The density, maximum zone-centre phonon frequency without LO shift and volume per atom of some crystals that contain tellurium

The table gives calculated values for 10 crystals that contain tellurium. It shows the density, maximum zone-centre phonon frequency without LO shift and volume per atom. We used SevenNet-l3i5 in SevenNet 0.13.0 for all of them.

```
crystal         structure  density (g/cm³)  max. phonon at Γ, no LO shift (cm⁻¹)  volume per atom (Å³)
CuSbTeSe             P3m1            6.004                                215.39                27.095
Li2AuAsTe4          P-42m            5.532                                338.32                29.871
Zn3Te2Se           P6_3mc            5.299                                195.38                27.699
MgGe2TeO6           Fm-3m            5.488                                865.41                11.896
MgZnTe2              P3m1            4.463                                229.75                32.082
Ca2TiTeO6            C2/m            4.559                                685.51                12.807
Fe4TeSe3             Pmm2            7.502                                332.84                16.267
GeBi2Te2Se2         I-4m2            7.044                                136.35                30.435
ZnPbTe2              P3m1            5.914                                168.71                37.049
MnCoTe       half-Heusler            7.951                                235.00                16.810
```

MnCoTe has the highest density in the table, at 7.951 g/cm³. MgZnTe2 has the lowest density, at 4.463 g/cm³. For these crystals, the density does not follow the maximum zone-centre phonon frequency without LO shift in any clear way. The mean density is 5.225 g/cm³ for the 3 crystals that contain zinc. It is 6.297 g/cm³ for the other crystals. Compare Li2AuAsTe4 and Fe4TeSe3. Their maximum zone-centre phonon frequency without LO shift is nearly equal, at 338.32 cm⁻¹ and 332.84 cm⁻¹. Their density differs clearly, at 5.532 g/cm³ and 7.502 g/cm³.